## Calculated volume per atom and density of crystals of space group I-4

Using ABINIT 10.8.3 with PBEsol, we calculated the volume per atom and density of 15 crystals of space group I-4. The table summarizes the values. The mean atomic mass in the table is not a result of the calculations. It follows directly from the formula.

```
crystal     volume per atom (Å³)  density (g/cm³)  mean atomic mass (u)
Al2CdSe4                   25.27            4.528                 68.89
AlInCu2S4                  19.38            4.254                 49.64
Al2HgS4                    22.18            4.095                 54.68
In2CuAgTe4                 31.42            6.021                113.93
AlPO4                      15.73            2.146                 20.33
AlInCdTe4                  32.85            5.521                109.23
AlGaCdTe4                  31.61            5.399                102.79
Ag2HgI4                    36.03            6.083                131.99
Li8PH2N                    11.78            1.205                  8.54
Ga2CdS4                    22.22            4.058                 54.30
ZrHfSiGeO8                  9.98            6.911                 41.54
Ga2CuAgSe4                 22.91            5.679                 78.34
GaPO4                      15.04            3.030                 27.45
BPO4                       10.65            2.750                 17.63
In2CdS4                    25.26            4.417                 67.18
```

The density ranges from 1.205 g/cm³ for Li8PH2N to 6.911 g/cm³ for ZrHfSiGeO8. In most cases, a higher mean atomic mass goes together with a higher density.

Comparing Al2CdSe4 with ZrHfSiGeO8 shows an exception. The mean atomic mass of Al2CdSe4 is higher (68.89 u against 41.54 u), while its density is lower (4.528 g/cm³ against 6.911 g/cm³). Density equals mean atomic mass divided by volume per atom. For Al2CdSe4, the mean atomic mass is higher than for ZrHfSiGeO8, but the volume per atom is 25.27 Å³ against 9.98 Å³. The larger volume explains why Al2CdSe4 is still the less dense of the two. Of the crystals in the table, 4 contain phosphorus. Their mean density is 2.283 g/cm³, while the remaining crystals average 5.179 g/cm³.

The calculations do not establish that every crystal here can be made, and a few exist only on paper.